### Maximum atomic spin moment and band gap of crystals of space group R-3m

Calculations with WC in GPAW gave the maximum atomic spin moment and band gap of 7 crystals of space group R-3m. The table below shows the results. Structure relaxation was done earlier, with r2SCAN. The column for mean atomic mass is taken from the formula of each crystal. It is not a calculated result.

| crystal | max. spin moment of an atom (μB) | band gap (eV) | mean atomic mass (u) |
|---|---|---|---|
| TiCo4W | 0.55 | 0.000 | 77.91 |
| CrAuO2 | 2.69 | 0.589 | 70.24 |
| YCo3 | 1.49 | 0.000 | 66.43 |
| YNi3 | 0.12 | 0.000 | 66.25 |
| TiCo4Mo | 0.69 | 0.000 | 63.26 |
| CrAgO2 | 2.68 | 0.421 | 47.97 |
| CuCrO2 | 2.70 | 1.006 | 36.88 |

Crystals with a larger maximum atomic spin moment mostly have a larger band gap as well. With a maximum atomic spin moment of 2.69 μB, CrAuO2 is close to CuCrO2 at 2.70 μB. Yet the band gap of CrAuO2 is 0.589 eV, against 1.006 eV for CuCrO2. CuCrO2 has the largest maximum atomic spin moment in the table (2.70 μB). The smallest belongs to YNi3 (0.12 μB).